Volume per atom, net spin moment per atom and formation energy for a set of crystals of three elements

Here we list volume per atom, net spin moment per atom and formation energy for 6 crystals of three elements. The calculations used PBE and were run in VASP 6.6.1. Mean atomic mass comes from the chemical formula, not from the calculations.

| crystal | structure | volume per atom (Å³) | mean atomic mass (u) | net moment per atom (μB) | formation energy (eV/atom) |
|---|---|---|---|---|---|
| TiCr3O6 | R3 | 10.0 | 30 | 0.20 | -2.208 |
| Sc3Cr2Si3 | Cmcm | 16.9 | 40 | 0.48 | -0.551 |
| TiMnSi | Pnma | 13.6 | 44 | 0.47 | -0.645 |
| Y2Ni2Pd | P4/mbm | 18.6 | 80 | 0.00 | -0.561 |
| Ni5W6Mo4 | P4_2/mnm | 14.2 | 119 | 0.00 | 0.040 |
| Lu12In2Fe3 | I4/mmm | 24.6 | 147 | 0.00 | -0.208 |

As a rule of thumb, a higher mean atomic mass comes with a smaller net spin moment per atom in this table. Some crystals do not follow it. Compare Sc3Cr2Si3 and TiCr3O6. Sc3Cr2Si3 has the higher mean atomic mass, 40 u against 30 u. But its net spin moment per atom is larger, 0.48 μB against 0.20 μB.